We start from a table of 17 point defects in crystals that contain tungsten. The columns give the maximum shift of a host atom, outward shift of the neighbours and defect formation energy, which were obtained from SevenNet-0 calculations run in SevenNet 0.13.0.

\begin{tabular}{lrrrrr}
\hline
crystal & crystal structure & defect & max. shift of a host atom (Å) & mean outward shift of neighbours (Å) & defect formation energy (eV) \\
\hline
ZrHfW4 & F-43m & Zr-on-Hf antisite, cell of 24 atoms & 0.0 & 0.01 & 0.11 \\
W6MoN7 & Cm & N vacancy (site 5 of 7), cell of 41 atoms & 0.1 & -0.04 & 0.91 \\
TiW & CsCl type & W vacancy, cell of 31 atoms & 0.1 & -0.09 & 2.59 \\
W2MoSi6 & C222 & Si-on-Mo antisite, cell of 36 atoms & 0.1 & -0.01 & 2.33 \\
WS2 & – & W vacancy, sheet, cell of 35 atoms & 0.1 & 0.03 & 3.82 \\
WP & WC type & W vacancy, cell of 35 atoms & 0.2 & -0.08 & 0.46 \\
WSe2 & – & W vacancy, sheet, cell of 35 atoms & 0.1 & -0.03 & 2.52 \\
WMo & Cmmm & W vacancy, cell of 31 atoms & 0.1 & -0.05 & 2.74 \\
NbW3Mo3 & R3m & Mo vacancy (next to 3 Mo, 3 Nb and 2 W), cell of 27 atoms & 0.2 & -0.08 & 2.30 \\
W2MoN3 & P-6m2 & N vacancy (next to 6 W), cell of 23 atoms & 0.1 & 0.03 & 1.33 \\
Ta3WC2 & P3m1 & C vacancy (next to 6 Ta), cell of 23 atoms & 0.0 & -0.01 & 1.95 \\
Al10WMo & P312 & Mo-on-Al antisite (site 2 of 5), cell of 48 atoms & 0.1 & -0.01 & -0.62 \\
HfWN2 & P-6m2 & N vacancy (next to 2 Hf and 3 W), cell of 31 atoms & 0.5 & 0.14 & 0.80 \\
WSiGe & Pm & Si vacancy (next to 4 Ge, 1 Si and 5 W), cell of 23 atoms & 0.4 & -0.02 & 0.74 \\
W5Mo2C7 & Cm & C vacancy (site 6 of 7), cell of 41 atoms & 0.1 & 0.06 & 0.48 \\
VWS4 & – & S vacancy (next to 2 V and 1 W), sheet, cell of 35 atoms & 0.1 & 0.10 & 2.26 \\
W2Si3Ge & P2/m & Ge-on-Si antisite (next to 1 Ge, 4 Si and 5 W), cell of 24 atoms & 0.0 & 0.03 & 0.70 \\
\hline
\end{tabular}

There is no obvious tendency linking outward shift of the neighbours and defect formation energy among these crystals. If we sort by outward shift of the neighbours, the N vacancy in HfWN2 comes out on top with 0.14 Å and the W vacancy in TiW ends up last with -0.09 Å.

The defects are neutral, and their energies are for atoms exchanged with the pure elements.